**Selected crystals that contain sulfur and their calculated band gaps**

Calculations with HSE06 in VASP provided the band gaps of the 13 crystals that contain sulfur collected in the following table. The crystal structures used in these calculations had previously been relaxed with PBEsol. The column for mean atomic mass is derived from the composition of each crystal rather than from the calculations.

```
crystal         structure  band gap (eV)  mean atomic mass (u)
BeS              wurtzite           4.61                  20.5
NaAlAgBS4             I-4           3.50                  37.1
MgCdS2             P4/mmm           1.23                  50.2
Zn5CdS6              P3m1           2.90                  52.6
Ca2Hf2S3O3           Fmm2           2.57                  58.1
CaHfS3               P3m1           2.01                  62.9
Ta3SbS10             P4mm           0.00                  70.4
ZnCdSeS              Pmm2           2.10                  72.2
ZnCdSeS              P3m1           1.73                  72.2
CaZrAu2S4              Pc           1.98                  81.7
BePb3SeS3             R3m           0.91                 100.7
LaPbS2             P4/mmm           0.00                 102.6
Cd10Hg2Te10SeS         P1           1.13                 121.3
```

As a rule, though with some deviations, the crystals whose band gap is larger are those whose mean atomic mass is lower. One deviation concerns ZnCdSeS (Pmm2) and MgCdS2. The band gap is larger for ZnCdSeS (Pmm2), at 2.10 eV against 1.23 eV, but the mean atomic mass of ZnCdSeS (Pmm2), 72.2 u, is higher than that of MgCdS2, 50.2 u.